The table lists the density of states near the Fermi level, change in volume per atom and distance to the site's neighbours of 11 point defects in crystals that contain antimony. All values were calculated with PBEsol in VASP 6.6.1.

```json
[
  {"crystal": "In2SbAs", "crystal structure": "R3m", "defect": "Si-doped, cell of 28 atoms", "DOS within 0.4 eV of the Fermi level (states/eV per atom)": 0.141, "change in volume (%)": -2.006, "mean distance to neighbours (Å)": 2.566},
  {"crystal": "In2SbP", "crystal structure": "R3m", "defect": "Cd-doped, cell of 28 atoms", "DOS within 0.4 eV of the Fermi level (states/eV per atom)": 0.133, "change in volume (%)": -0.702, "mean distance to neighbours (Å)": 2.678},
  {"crystal": "SbTe2", "crystal structure": "CdI2 type", "defect": "Si-doped, cell of 27 atoms", "DOS within 0.4 eV of the Fermi level (states/eV per atom)": 0.615, "change in volume (%)": -1.986, "mean distance to neighbours (Å)": 2.827},
  {"crystal": "Ga5Sb3As2", "crystal structure": "R3m", "defect": "20% Ge", "DOS within 0.4 eV of the Fermi level (states/eV per atom)": 0.275, "change in volume (%)": 2.253, "mean distance to neighbours (Å)": 2.608},
  {"crystal": "Ag3Sb", "crystal structure": "Pmm2", "defect": "16.7% Mg", "DOS within 0.4 eV of the Fermi level (states/eV per atom)": 0.288, "change in volume (%)": 2.019, "mean distance to neighbours (Å)": 2.997},
  {"crystal": "Au5Sb", "crystal structure": "R32", "defect": "Cd-doped, cell of 24 atoms", "DOS within 0.4 eV of the Fermi level (states/eV per atom)": 0.296, "change in volume (%)": -1.442, "mean distance to neighbours (Å)": 2.912},
  {"crystal": "MgAgSb", "crystal structure": "half-Heusler", "defect": "S-doped, cell of 24 atoms", "DOS within 0.4 eV of the Fermi level (states/eV per atom)": 0.195, "change in volume (%)": -1.385, "mean distance to neighbours (Å)": 2.776},
  {"crystal": "NiCuSb2", "crystal structure": "P-3m1", "defect": "11.1% Al", "DOS within 0.4 eV of the Fermi level (states/eV per atom)": 0.400, "change in volume (%)": 1.981, "mean distance to neighbours (Å)": 2.700},
  {"crystal": "InBSbN", "crystal structure": "P3m1", "defect": "Si-doped, cell of 36 atoms", "DOS within 0.4 eV of the Fermi level (states/eV per atom)": 0.166, "change in volume (%)": 2.769, "mean distance to neighbours (Å)": 1.765},
  {"crystal": "AlInSbP", "crystal structure": "R3m", "defect": "25% Ge", "DOS within 0.4 eV of the Fermi level (states/eV per atom)": 0.143, "change in volume (%)": -3.527, "mean distance to neighbours (Å)": 2.546},
  {"crystal": "PtSb2", "crystal structure": "Pa-3", "defect": "6.25% Pb", "DOS within 0.4 eV of the Fermi level (states/eV per atom)": 0.258, "change in volume (%)": 0.775, "mean distance to neighbours (Å)": 2.780}
]
```

The data give no clear trend between the density of states near the Fermi level and the change in volume per atom. The change in volume per atom is largest for Si-doped InBSbN, with 2.769 %. It is smallest for AlInSbP with 25% Ge, with −3.527 %.